### Films with (110) faces: ionisation energy, electron affinity and minimum direct gap

For 12 films with (110) faces, the table gives the ionisation energy, electron affinity and minimum direct gap as calculated with revTPSS using VASP. All structures come from an earlier relaxation with PBEsol.

```
crystal           crystal structure                     film  ionisation energy (eV)  electron affinity (eV)  minimum direct gap (eV)
HgTe(110)                         –  12 Å, Te at the surface                    4.83                   4.312                    0.518
Cs2TiBr2Cl4(110)               Imm2                   18.0 Å                    6.17                   4.293                    1.926
GaAs(110)               zinc blende                   10.0 Å                    4.94                   4.231                    1.206
InN(110)                zinc blende                    3.5 Å                    5.38                   4.198                    1.181
LiInSe2(110)                  I-42d                    8.4 Å                    6.09                   3.987                    2.103
InAs(110)                         –   9 Å, As at the surface                    4.93                   3.939                    0.991
SiGeO4(110)                  C222_1                   15.0 Å                    8.33                   3.873                    4.511
Si(110)                     diamond          9.6 Å, H-capped                    4.78                   3.750                    1.030
ZnSe(110)                         –  10 Å, Se at the surface                    5.70                   3.648                    2.056
SiGe(110)               zinc blende          3.9 Å, H-capped                    5.06                   2.853                    2.208
LaSO(110)                      Cmce                    8.0 Å                    3.62                   1.454                    2.298
CsCl(110)                 CsCl type                    8.6 Å                    5.45                   0.790                    4.660
```

Crystals with a larger minimum direct gap tend to have a smaller electron affinity, though not in every case. Compared with InAs(110), Cs2TiBr2Cl4(110) has the larger minimum direct gap (1.926 eV against 0.991 eV) and still the larger electron affinity (4.293 eV against 3.939 eV).

LiInSe2(110) and Si(110) form a further exception: LiInSe2(110) has the larger minimum direct gap (2.103 eV against 1.030 eV), yet its electron affinity is larger than that of Si(110) (3.987 eV against 3.750 eV). The largest minimum direct gap is found for CsCl(110) and the smallest for HgTe(110), with 4.660 eV and 0.518 eV.